Computed density and volume per atom across crystals that contain hafnium

For 11 crystals that contain hafnium, I calculated density and volume per atom with WC in ABINIT, and the table collects them. Unlike the other columns, the mean atomic mass follows from the formula alone.

| crystal | structure | density (g/cm³) | volume per atom (Å³) | mean atomic mass (u) |
|---|---|---|---|---|
| HfIrAs | half-Heusler | 13.2 | 18.72 | 149 |
| HfRu | CsCl type | 14.0 | 16.60 | 140 |
| SrHfSb2Te2 | P4mm | 7.6 | 27.67 | 127 |
| SrHfSb2Se2 | P4mm | 7.4 | 25.06 | 111 |
| HfN | NiAs type | 14.0 | 11.42 | 96 |
| HfTaC2 | P4/mmm | 13.8 | 11.56 | 96 |
| HfC | rock salt | 12.9 | 12.28 | 95 |
| LiHfAlPd | F-43m | 8.6 | 15.43 | 80 |
| HfNbC2 | P4/mmm | 10.5 | 11.64 | 74 |
| BaSrHf2O6 | P4/mmm | 8.0 | 14.06 | 68 |
| HfSiO4 | Cmmm | 7.4 | 10.09 | 45 |

The largest volume per atom in the table belongs to SrHfSb2Te2 at 27.67 Å³, and the smallest to HfSiO4 at 10.09 Å³. In general, a higher mean atomic mass comes with a larger volume per atom in this table. Not every crystal follows the trend. For HfN the mean atomic mass is 96 u, higher than the 68 u of BaSrHf2O6, and still its volume per atom (11.42 Å³) is smaller than that of BaSrHf2O6 (14.06 Å³). Mean volume per atom: 22.26 Å³ for the 3 crystals that contain strontium, 13.47 Å³ for all the others.